Using LDA as implemented in FLEUR MaX-R8.1, we computed the band gaps of 7 crystals that contain tungsten. The table below summarizes these values. Before these calculations, the structures had been relaxed with PBE+D3(BJ). The mean atomic mass is included for reference and is obtained from the formula alone, not from the calculations.

| crystal | structure | mean atomic mass (u) | band gap (eV) |
|---|---|---|---|
| WSeS | R3m | 98.3 | 0.766 |
| WMoSe4 | P-6m2 | 99.3 | 0.736 |
| W3MoTe2Se6 | P3m1 | 114.7 | 0.563 |
| WMo3Se3S5 | P3m1 | 72.4 | 0.513 |
| WSnS4 | P-6m2 | 71.8 | 0.000 |
| V2WMoS8 | P3m1 | 53.2 | 0.000 |
| NbWS4 | Cm | 67.5 | 0.000 |

With an almost equal mean atomic mass, 72.4 u for WMo3Se3S5 and 71.8 u for WSnS4, the two crystals still differ clearly in their band gap: 0.513 eV against 0.000 eV. The mean atomic mass and the band gap largely move together, so a higher mean atomic mass mostly comes with a larger band gap. Compare W3MoTe2Se6 with WSeS. The mean atomic mass is higher for W3MoTe2Se6 (114.7 u against 98.3 u), but the band gap of W3MoTe2Se6 is smaller (0.563 eV against 0.766 eV). The 4 crystals that contain selenium have a mean band gap of 0.644 eV, while the others average 0.000 eV.